Crystals that contain copper: calculated elastic constant C44, elastic constant C33 and band gap

For each of 6 crystals that contain copper, we calculated the elastic constant C44, elastic constant C33 and band gap with PBE, using the unnamed code.

| crystal | C44 (GPa) | C33 (GPa) | band gap (eV) |
|---|---|---|---|
| LiIn2CuS4 (I-4) | 29.9 | 69 | 0.7 |
| ScInCu2O4 (P-3m1) | 20.0 | 333 | 0.6 |
| LuInCu2O4 (P-3m1) | 17.2 | 296 | 0.5 |
| TiAlCu (P3m1) | 40.3 | 221 | 0.0 |
| TaAlCu2 (P4mm) | 110.5 | 165 | 0.0 |
| Ti3Ta3Cu2Ru4 (P-3m1) | 56.0 | 325 | 0.0 |

For the other crystals the mean band gap is 0.0 eV, whereas the 3 crystals that contain indium average 0.6 eV. Where the elastic constant C44 is higher, the band gap is usually smaller. LiIn2CuS4 goes against the trend when set beside LuInCu2O4. Its elastic constant C44 is higher, 29.9 GPa against 17.2 GPa, while its band gap is larger, 0.7 eV against 0.5 eV.